### Data on mean nearest-neighbour distance, density of states near the Fermi level and work function for films with (010) faces that contain silicon

This table contains calculated mean nearest-neighbour distance, density of states near the Fermi level and work function for 12 films with (010) faces that contain silicon. Method: PBE. Program: unnamed code.

```
crystal            crystal structure                     film  mean nearest-neighbour distance (Å)  DOS within 0.2 eV of the Fermi level (states/eV per atom)  work function (eV)
Ti2SiGe(010)                    C2/m                    7.3 Å                                2.634                                                       0.88                 4.1
NiIrSi2(010)                       –  12 Å, Ir at the surface                                2.327                                                       0.35                 4.7
Si5GeC2(010)                      Cm                   10.6 Å                                1.908                                                       0.21                 4.6
NiPtSi2(010)                  Pmc2_1                   17.6 Å                                2.337                                                       0.44                 4.7
Si6Ge2SnC3(010)                   Cm                   10.8 Å                                2.033                                                       0.24                 4.8
ZrTiSi2(010)                  Pmn2_1                   20.3 Å                                2.531                                                       0.49                 2.6
CoNi2IrSi4(010)                    –  12 Å, Co at the surface                                2.299                                                       0.47                 4.4
ZrHfW2Si4(010)                     –  10 Å, Hf at the surface                                2.519                                                       0.68                 3.7
Ba3Al2Si2(010)                  Immm                    5.1 Å                                2.825                                                       1.01                 2.2
TiPtSi2(010)                       –   9 Å, Si at the surface                                2.420                                                       0.58                 4.8
Zr3PtRuW2Si2(010)                  –  12 Å, Pt at the surface                                2.595                                                       0.71                 4.1
TiWSi2(010)                        –    8 Å, W at the surface                                2.635                                                       0.68                 4.3
```

The highest density of states near the Fermi level in the table belongs to Ba3Al2Si2(010) (1.01 states/eV per atom), the lowest density of states near the Fermi level to Si5GeC2(010) (0.21 states/eV per atom). Where the mean nearest-neighbour distance is larger, the density of states near the Fermi level is mostly higher as well. Against the trend, TiWSi2(010), although its mean nearest-neighbour distance (2.635 Å) is larger than that of Zr3PtRuW2Si2(010) (2.595 Å), has a density of states near the Fermi level of 0.68 states/eV per atom, which is lower than the 0.71 states/eV per atom of Zr3PtRuW2Si2(010).